## A comparison of mean nearest-neighbour distance and surface energy among films that contain ruthenium

Here we give the mean nearest-neighbour distance and surface energy for 7 films that contain ruthenium. These are calculated values, obtained with PET-OMAD-S in UPET.

| crystal | crystal structure | film | mean nearest-neighbour distance (Å) | surface energy (J/m²) |
|---|---|---|---|---|
| ZnRu2Si(110) | P4/mmm | 6.2 Å | 2.47 | 1.98 |
| TiAlAgRu(110) | F-43m | 4.4 Å | 2.49 | 1.55 |
| RuTe2(100) | Pnnm | 5.3 Å | 2.52 | 1.52 |
| RuS2(001) | Pnnm | 19.8 Å | 2.24 | 1.60 |
| RuP4(001) | P-1 | 11.6 Å | 2.21 | 1.60 |
| Ru2SiGe(001) | P2_1 | 14.5 Å | 2.39 | 2.43 |
| Mg3Ru2(001) | P4_132 | 5.2 Å | 2.60 | 1.47 |

- Where the surface energy is higher, the mean nearest-neighbour distance is usually smaller.
- Ru2SiGe(001) goes against the trend when set beside RuP4(001). Its surface energy is higher, 2.43 J/m² against 1.60 J/m², while its mean nearest-neighbour distance is larger, 2.39 Å against 2.21 Å.
- Ru2SiGe(001) has the highest surface energy in the set, at 2.43 J/m², while the lowest surface energy belongs to Mg3Ru2(001), at 1.47 J/m².